Calculations with PET-OMAD-S in UPET 0.3.1 gave the distance to the site's neighbours and change in volume per atom of the 9 nitrogen-doped crystals shown below.

```
crystal      crystal structure                                                              defect  mean distance to neighbours (Å)  change in volume (%)
GePb2C                     R3m                                           N-doped, cell of 28 atoms                           2.4131                  0.83
SnGeSiC                    R3m                                           N-doped, cell of 28 atoms                           1.8200                  0.19
Si3Ge3Sn2C2                 Cm                                           N-doped, cell of 30 atoms                           1.8122                  0.13
TaC                     I4/mmm  N-doped, −1.6% biaxial strain in the (001) plane, cell of 32 atoms                           2.2731                 -0.06
TiNb3Al2C2                P3m1                                           N-doped, cell of 32 atoms                           2.1617                 -0.38
TaVC                      P3m1                                           N-doped, cell of 27 atoms                           2.0881                 -0.38
TaNb2SiC4                 P3m1                                           N-doped, cell of 32 atoms                           2.0196                 -0.58
Be2C              antifluorite                                           N-doped, cell of 24 atoms                           1.9022                 -0.65
Si7Ge                       Pm                                           N-doped, cell of 32 atoms                           1.9754                 -4.64
```

The distance to the site's neighbours ranges from 1.8122 Å for N-doped Si3Ge3Sn2C2 to 2.4131 Å for N-doped GePb2C. Knowing the distance to the site's neighbours of a crystal in this table says little about its change in volume per atom. Dividing the table by whether the crystals contain silicon gives 4 crystals with a mean distance to the site's neighbours of 1.9068 Å and a remainder with a mean of 2.1676 Å.